Crystals that contain gallium: minimum direct gap and effective electron mass

For 7 crystals that contain gallium, I calculated the minimum direct gap and effective electron mass with WC, using Quantum ESPRESSO. The values are collected below. The crystal structures had been relaxed with PBE before these calculations.

| crystal | minimum direct gap (eV) | electron mass (mₑ) |
|---|---|---|
| AlGa2AsP2 (P3m1) | 1.066 | 0.09 |
| AlGa2InO6 (Cm) | 1.645 | 0.24 |
| ScGa2InO6 (Cm) | 1.798 | 0.25 |
| LuGa2InO6 (Cm) | 1.834 | 0.24 |
| LiGaS2 (I-42d) | 2.669 | 0.33 |
| AlGaBN3 (P3m1) | 3.104 | 0.36 |
| YGaO3 (R-3c) | 3.618 | 0.48 |

The effective electron mass ranges from 0.09 mₑ for AlGa2AsP2 to 0.48 mₑ for YGaO3. As a rule, though not without exceptions, a larger minimum direct gap goes together with a larger effective electron mass in this table. This does not hold for LuGa2InO6 and ScGa2InO6. Although the minimum direct gap of LuGa2InO6 is larger (1.834 eV compared with 1.798 eV), its effective electron mass is smaller (0.24 mₑ compared with 0.25 mₑ).